## Calculated electron affinity and ionisation energy for films that contain oxygen

The table below lists the electron affinity and ionisation energy of 15 films that contain oxygen, calculated with PBE+D3(BJ) in CP2K. All calculations started from structures that had been relaxed with PBEsol.

| crystal | crystal structure | film | electron affinity (eV) | ionisation energy (eV) |
|---|---|---|---|---|
| Al2O3(0001) | R-3c | 4.3 Å | 2.167 | 5.61 |
| Mg3ZnO4(110) | P4/mmm | 10.6 Å | 2.387 | 4.81 |
| KSbO2(001) | C2/c | 6.9 Å | 2.526 | 4.42 |
| Bi2SeO2(101) | I4/mmm | 7.4 Å | 3.046 | 4.75 |
| MgZn3O4(11-20) | R3m | 4.8 Å | 3.876 | 5.70 |
| In2CuAuO4(010) | C2/m | 8.3 Å | 4.441 | 4.50 |
| Ag2O(111) | Pn-3m | 8.1 Å | 4.581 | 5.12 |
| Al2GaInO6(10-10) | P-3m1 | 5.5 Å | 4.686 | 6.42 |
| Cd2SnO4(010) | Pbam | 5.0 Å | 4.699 | 5.62 |
| AlGaO3(11-20) | R3c | 9.8 Å | 4.906 | 7.17 |
| ZnO(10-10) | wurtzite | 11.2 Å | 4.909 | 5.84 |
| SiO2(0001) | P3_221 | 7.3 Å | 4.936 | 8.55 |
| SnSiO4(010) | Cmmm | 9.7 Å | 5.565 | 6.93 |
| GeSnO4(001) | P-42_1m | 18.3 Å | 5.644 | 5.70 |
| SiGeO4(100) | Pmn2_1 | 4.2 Å | 7.034 | 7.28 |

On the whole, the electron affinity tended to be larger where the ionisation energy was higher. An exception to this was found in Al2O3(0001) compared with In2CuAuO4(010): 5.61 eV against 4.50 eV for the ionisation energy, which is higher for Al2O3(0001), but 2.167 eV against 4.441 eV for the electron affinity, which is smaller for Al2O3(0001). Another case that did not fit was AlGaO3(11-20) compared with GeSnO4(001). With 7.17 eV, AlGaO3(11-20) had the higher ionisation energy of the two (GeSnO4(001): 5.70 eV). Its electron affinity, however, was smaller, with 4.906 eV for AlGaO3(11-20) and 5.644 eV for GeSnO4(001). The ionisation energy ranged from 4.42 eV for KSbO2(001) to 8.55 eV for SiO2(0001).